### Point defects in crystals that contain carbon: change in volume per atom and distance to the site's neighbours

The table below lists the change in volume per atom and distance to the site's neighbours of 11 point defects in crystals that contain carbon, all calculated with PBEsol in VASP 6.6.1.

| crystal | crystal structure | defect | change in volume (%) | mean distance to neighbours (Å) |
|---|---|---|---|---|
| LuNi2B2C | I4/mmm | 25% N | −0.885 | 1.3406 |
| WSiC2 | P3m1 | P-doped, −0.5% biaxial strain in the (0001) plane, cell of 32 atoms | 1.548 | 2.1834 |
| GeSn4C3 | P-43m | N-doped, cell of 32 atoms | −4.140 | 2.2237 |
| YNi2B2C | I4/mmm | 25% Au | 6.740 | 2.2663 |
| HfC | I4/mmm | 12.5% N, +1% biaxial strain in the (001) plane | −0.370 | 2.3184 |
| Zr2Hf3C5 | R-3m | 20% N | −1.321 | 2.3251 |
| VInC2 | R3m | 7.14% P | 3.615 | 2.4063 |
| Si5Ge4C | Imm2 | 12.5% Bi | 3.552 | 2.6369 |
| Ti2AlC | P6_3/mmc | 25% Ge | −1.161 | 2.8846 |
| Ta3AlC2 | P6_3/mmc | 16.7% Cd | 1.051 | 3.0019 |
| Ti3Nb3Al2C4 | P3m1 | 12.5% Hg | 0.803 | 3.0095 |

The largest distance to the site's neighbours belongs to Ti3Nb3Al2C4 with 12.5% Hg (3.0095 Å), the smallest distance to the site's neighbours to LuNi2B2C with 25% N (1.3406 Å). In this table the change in volume per atom and the distance to the site's neighbours show no clear relation to each other. Averaged over the 3 crystals that contain aluminium, the distance to the site's neighbours is 2.9653 Å. For the remaining crystals the average is 2.2126 Å.